# Crystals of space group R3m: calculated density, volume per atom and elastic constant C33

For each of the 13 crystals of space group R3m below, the density, volume per atom and elastic constant C33 were calculated with SevenNet-l3i5, using SevenNet. It should be borne in mind that such calculations do not establish whether all of these crystals can be made. Some are only on paper.

| crystal | density (g/cm³) | volume per atom (Å³) | C33 (GPa) |
|---|---|---|---|
| ZrTi2Cr2N5 | 6.1 | 9.77 | 355.73 |
| ZnSiN2 | 4.7 | 10.72 | 356.17 |
| InBN2 | 5.9 | 10.75 | 462.43 |
| MgZn3GeO6 | 5.0 | 11.66 | 201.20 |
| Al2CO | 2.9 | 11.75 | 224.88 |
| Mg3AlInO6 | 4.0 | 11.82 | 223.22 |
| ZnGeN2 | 5.8 | 11.92 | 295.27 |
| Ti3Co8Mo | 8.1 | 12.21 | 335.11 |
| TaVSiC | 8.9 | 12.64 | 338.42 |
| Al2CoCu2 | 6.2 | 12.87 | 308.41 |
| Co2NiPtSi8 | 6.0 | 13.65 | 209.57 |
| ZrSnPb2O6 | 8.1 | 14.82 | 176.65 |
| CaMg2HgS4 | 4.3 | 20.35 | 117.60 |

The elastic constant C33 ranges from 117.60 GPa for CaMg2HgS4 to 462.43 GPa for InBN2. The volume per atom and the elastic constant C33 tend to move in opposite directions across the table.

TaVSiC does not follow this pattern: its elastic constant C33 is higher than that of MgZn3GeO6 (338.42 GPa against 201.20 GPa), yet its volume per atom is larger (12.64 Å³ against 11.66 Å³). The 4 crystals that contain nitrogen have a mean elastic constant C33 of 367.40 GPa. For the remainder the mean is 237.23 GPa.